Calculated with r2SCAN in the unnamed plane-wave code, the electron affinity, surface energy, ionisation energy and band gap of 10 films that contain arsenic are collected in the table below.

```
crystal,crystal structure,film,electron affinity (eV),surface energy (J/m²),ionisation energy (eV),band gap (eV)
RuAs2(010),Pnnm,6.2 Å,4.85,1.4,5.1,0.2
Al3As2P(11-20),P3m1,8.0 Å,4.17,0.9,5.8,1.6
AlGa2As3(100),Imm2,10.0 Å,4.21,0.8,5.3,1.1
Al3SbAs2(11-20),P3m1,6.2 Å,4.92,0.8,5.4,0.4
Ga4SbAsP2(11-20),R3m,6.1 Å,4.81,0.7,5.3,0.5
Al2CuAsSe2(100),I-4m2,7.9 Å,4.25,0.6,4.4,0.2
KNa2AsO4(100),I-42m,8.6 Å,2.68,0.6,6.5,3.9
AlGaInAs3(10-10),P6_3mc,10.6 Å,3.91,0.6,5.1,1.2
GaInAsP(010),Cm,10.3 Å,3.79,0.6,5.3,1.5
ZnInAsTe(11-20),R3m,4.3 Å,3.45,0.4,5.4,2.0
```

Crystals with a higher ionisation energy mostly have a larger band gap as well. Al3SbAs2(11-20) and AlGaInAs3(10-10) run against this tendency: Al3SbAs2(11-20) has the higher ionisation energy (5.4 eV against 5.1 eV), yet its band gap is smaller, 0.4 eV against 1.2 eV. The highest ionisation energy in the table belongs to KNa2AsO4(100), at 6.5 eV, and the lowest to Al2CuAsSe2(100), at 4.4 eV.